Below are 10 lithium vacancies with their outward shift of the neighbours and maximum atomic spin moment. All values are calculated: PBE, run in VASP.

```
crystal     crystal structure                                                     defect  mean outward shift of neighbours (Å)  max. spin moment of an atom (μB)
Li3CoN2                  Ibam  Li vacancy (next to 1 Co, 5 Li and 4 N), cell of 23 atoms                                 −0.09                             0.400
Li16Nb2N8O                R-3   Li vacancy (next to 5 Li, 3 N and 1 O), cell of 26 atoms                                 −0.11                             0.123
LiC                      Immm                               Li vacancy, cell of 31 atoms                                  0.07                             0.080
Li2HgI4                 P-42m                               Li vacancy, cell of 27 atoms                                 −0.18                             0.127
RbLi6BiO6                R-3m                               Li vacancy, cell of 27 atoms                                  0.13                             0.106
LiH2N                     I-4                 Li vacancy (4-fold site), cell of 31 atoms                                  0.14                             0.157
Li3SbTe4                P-43m                               Li vacancy, cell of 31 atoms                                  0.13                             0.090
Li5SbO5                  C2/m                 Li vacancy (site 2 of 3), cell of 32 atoms                                  0.13                             0.119
Li2TaNbO6                Amm2                               Li vacancy, cell of 29 atoms                                  0.16                             0.164
Li4IN                    R-3m                 Li vacancy (6-fold site), cell of 23 atoms                                 −0.26                             0.292
```

The maximum atomic spin moment ranges from 0.080 μB for the Li vacancy in LiC to 0.400 μB for the Li vacancy in Li3CoN2. In this table the maximum atomic spin moment does not follow the outward shift of the neighbours in any clear way.